### Computed density of states near the Fermi level and maximum atomic spin moment of selected crystals that contain iron

We calculated the density of states near the Fermi level and maximum atomic spin moment of 16 crystals that contain iron with PBE, using FLEUR. The results are summarized in the table. Structural relaxation was done beforehand, with LDA. The column for mean atomic mass needs no calculation, since the formula determines it.

```
crystal	DOS within 0.2 eV of the Fermi level (states/eV per atom)	max. spin moment of an atom (μB)	mean atomic mass (u)
FeNi2Pt (Pmmm)	1.0	2.81	92.1
FePd (CsCl type)	1.4	2.98	81.1
FePd (P4/mmm)	0.6	2.88	81.1
FeRu (Cmmm)	1.3	2.47	78.5
MnFeCo3Pd3 (Pmmm)	1.1	3.00	75.9
Fe4Co3Pd (Im-3m)	1.0	2.76	63.3
Fe2NiCu (Cm)	0.8	2.40	58.5
MnFeNi6 (P4/mmm)	0.7	3.09	57.9
Fe2CoNi (P4/mmm)	1.1	2.66	57.3
FeNi (CsCl type)	1.5	2.66	57.3
Fe3Co (Cmmm)	1.0	2.34	56.6
Mn2FeCo (Pmmm)	1.3	2.29	56.2
Fe2Ni4SiGe (P4/mmm)	1.1	2.36	55.9
MnFe3 (P4/mmm)	1.0	2.23	55.6
MnFe (CsCl type)	1.0	1.58	55.4
LiFeS2 (P-3m1)	0.8	0.89	31.7
```

As a rule, the maximum atomic spin moment is larger where the mean atomic mass is higher, though the trend is not strict. The trend does not hold for FeNi2Pt and MnFeNi6. Although FeNi2Pt has a higher mean atomic mass (92.1 u versus 57.9 u), its maximum atomic spin moment is smaller, at 2.81 μB compared with 3.09 μB. Fe2NiCu and Fe2CoNi also run against the tendency: Fe2NiCu has the higher mean atomic mass (58.5 u against 57.3 u), yet its maximum atomic spin moment is smaller (2.40 μB against 2.66 μB). The maximum atomic spin moment ranges from 0.89 μB for LiFeS2 to 3.09 μB for MnFeNi6.